**Gap between filled and empty levels and maximum atomic spin moment of point defects in crystals that contain silicon**

For 12 point defects in crystals that contain silicon, HSE06 calculations in the unnamed plane-wave code yield the gap between filled and empty levels and maximum atomic spin moment shown in the table.

```
crystal	crystal structure	defect	gap between filled and empty levels (eV)	max. spin moment of an atom (μB)
HfSiO4	I4_1/amd	25% V	3.2	0.978
Y2Si2O7	C2/m	V-doped, cell of 33 atoms	3.0	0.780
MgSiO3	C2/c	B-doped, cell of 40 atoms	2.4	0.678
Bi2SiO5	Cmc2_1	Ti-doped, cell of 32 atoms	2.4	0.751
SiO2	I-42d	12.5% Fe	2.3	3.208
In2Si2O7	C2/m	Ag-doped, cell of 33 atoms	1.9	0.877
MgSiN2	Pna2_1	3.12% Se	1.8	0.088
ZrSiO4	I4_1/amd	Bi-doped, cell of 48 atoms	1.6	0.175
SrSiO3	cubic perovskite	H-doped, cell of 40 atoms	1.5	0.159
SiGe4SnN8	I-4	Ge vacancy, cell of 27 atoms	1.5	0.660
CdSiSnO5	C2/c	Al-doped, cell of 32 atoms	1.3	0.405
BaSi2	Pnma	Ag-doped, cell of 24 atoms	0.0	0.099
```

At 3.208 μB, the maximum atomic spin moment of SiO2 with 12.5% Fe is the largest in the set. MgSiN2 with 3.12% Se has the smallest, 0.088 μB. A larger gap between filled and empty levels usually goes with a larger maximum atomic spin moment in this set. The trend fails for MgSiN2 with 3.12% Se against Al-doped CdSiSnO5: MgSiN2 with 3.12% Se leads in gap between filled and empty levels (1.8 eV against 1.3 eV), but its maximum atomic spin moment is smaller (0.088 μB against 0.405 μB). V-doped Y2Si2O7 also breaks the pattern. It has the larger gap between filled and empty levels (3.0 eV against 2.3 eV for SiO2 with 12.5% Fe), yet its maximum atomic spin moment is smaller (0.780 μB against 3.208 μB).